The following table gives Young's modulus, elastic constant C13 and elastic constant C33 for 16 crystals of space group P-6m2. These are calculated values, obtained with the unnamed code at the PBEsol level.

| crystal | Young's modulus (GPa) | C13 (GPa) | C33 (GPa) |
|---|---|---|---|
| ZrVC2 | 197.12 | 84.7 | 551.89 |
| SrMgGe | 56.34 | 20.4 | 40.02 |
| Ba2Ag2BiP | 65.12 | 25.2 | 55.58 |
| Ba2Ag2SbP | 73.43 | 28.7 | 61.26 |
| NbAlWC | 323.17 | 153.6 | 340.10 |
| WP2 | 215.61 | 127.0 | 458.80 |
| Ba2Ag2AsP | 85.15 | 31.6 | 72.43 |
| HfTaNb2N4 | 503.79 | 168.1 | 653.43 |
| Ir3Ru3W2 | 561.39 | 198.1 | 744.13 |
| AlRuWC | 271.90 | 166.7 | 483.14 |
| Fe7Ru | 493.88 | 173.3 | 655.83 |
| NbVRuC | 215.32 | 170.5 | 481.52 |
| HfTaAlC | 293.87 | 108.3 | 289.96 |
| Ti4HgPbC2 | 220.69 | 64.6 | 254.85 |
| TaWCN | 605.64 | 170.8 | 843.92 |
| NaIn2TlC2 | 52.40 | 17.7 | 56.63 |

On the whole, crystals with a higher elastic constant C13 also have a higher elastic constant C33. Compare NbAlWC with ZrVC2: elastic constant C13 153.6 GPa against 84.7 GPa, elastic constant C33 340.10 GPa against 551.89 GPa. Here the higher elastic constant C13 comes with a lower elastic constant C33, contrary to the tendency. In the series Ba2Ag2AsP 31.6 GPa, Ba2Ag2SbP 28.7 GPa, Ba2Ag2BiP 25.2 GPa, one element is replaced by the next one down its group, and the elastic constant C13 decreases every time.